Results for oxygen vacancies: defect formation energy and gap between filled and empty levels

The table below lists the defect formation energy and gap between filled and empty levels of 17 oxygen vacancies, which I calculated with PBEsol in Quantum ESPRESSO 7.5.

| crystal | crystal structure | defect | defect formation energy (eV) | gap between filled and empty levels (eV) |
|---|---|---|---|---|
| Al2SiO5 | Pnma | O vacancy (next to 1 Si), cell of 31 atoms | 6.2 | 3.720 |
| Zn2Al3GaO8 | R-3m | O vacancy (next to 2 Al, 1 Ga and 1 Zn), cell of 27 atoms | 5.5 | 2.260 |
| SiGe3O8 | P2 | O vacancy (site 3 of 4), cell of 23 atoms | 4.6 | 2.223 |
| HfSiSn2O8 | Cmm2 | O vacancy (site 4 of 4), cell of 23 atoms | 4.2 | 1.601 |
| MgZnO2 | P4/mmm | O vacancy (next to 4 Mg and 2 Zn), cell of 31 atoms | 5.6 | 1.507 |
| AlGaIn2O6 | R3 | O vacancy (site 1 of 2), cell of 39 atoms | 4.6 | 1.498 |
| NaInO2 | R-3m | O vacancy, cell of 27 atoms | 4.3 | 1.484 |
| LiCoO2 | R-3m | O vacancy, cell of 27 atoms | 3.4 | 0.886 |
| ZnCdO2 | R3m | O vacancy (next to 1 Cd and 3 Zn), cell of 27 atoms | 3.2 | 0.886 |
| LaYNb2O8 | C2 | O vacancy (site 4 of 4), cell of 23 atoms | 6.1 | 0.717 |
| HfTi3O8 | Pm | O vacancy (site 5 of 8), cell of 23 atoms | 5.9 | 0.542 |
| Hf3TiO8 | I-42m | O vacancy (4-fold site), cell of 23 atoms | 5.8 | 0.415 |
| La2SO2 | P-3m1 | O vacancy, cell of 29 atoms | 6.4 | 0.363 |
| Ca4SbPO | I4mm | O vacancy, cell of 34 atoms | 6.6 | 0.226 |
| ZrTi3O8 | Pm | O vacancy (site 8 of 8), cell of 23 atoms | 5.6 | 0.143 |
| PbTiO3 | P4mm | O vacancy (next to 2 Ti), +2% biaxial strain in the (001) plane, cell of 39 atoms | 4.8 | 0.000 |
| Cr2CoO4 | spinel | O vacancy, cell of 27 atoms | 5.0 | 0.000 |

I obtain the highest defect formation energy for the O vacancy in Ca4SbPO, with 6.6 eV, and the lowest for the O vacancy in ZnCdO2, with 3.2 eV. In this table I see no clear relation between the defect formation energy and the gap between filled and empty levels.

The defect energies are for neutral defects, taking the pure elements as the source and sink of exchanged atoms.